Here we compare band gap and formation energy for 10 crystals that contain sulfur. The values come from calculations with LDA, run in VASP 6.6.1. Usually, LDA gives band gaps that are smaller than the measured ones.

| crystal | structure | band gap (eV) | formation energy (eV/atom) |
|---|---|---|---|
| Mg8SeS7 | P3m1 | 2.714 | −1.48 |
| Zn5CdS3O3 | P3m1 | 0.000 | −1.12 |
| MoSeS | P6_3mc | 0.641 | −0.91 |
| ZnS | R3m | 2.178 | −0.89 |
| Cd4Se3S | Pmm2 | 0.500 | −0.57 |
| Sn2SeS3 | R-3m | 0.494 | −0.46 |
| GeSn2PbSe2S2 | P4/mmm | 0.000 | −0.41 |
| Cu8SeS7 | P3m1 | 0.000 | −0.27 |
| GeSeS | P3m1 | 0.000 | −0.23 |
| Ga4Te3S3 | Immm | 0.000 | −0.23 |

Crystals with a larger band gap mostly have a lower formation energy. The trend is not strict. One exception is Cd4Se3S compared with Zn5CdS3O3. The band gap of Cd4Se3S is larger (0.500 eV against 0.000 eV). Its formation energy, −0.57 eV/atom, is still higher than the −1.12 eV/atom of Zn5CdS3O3.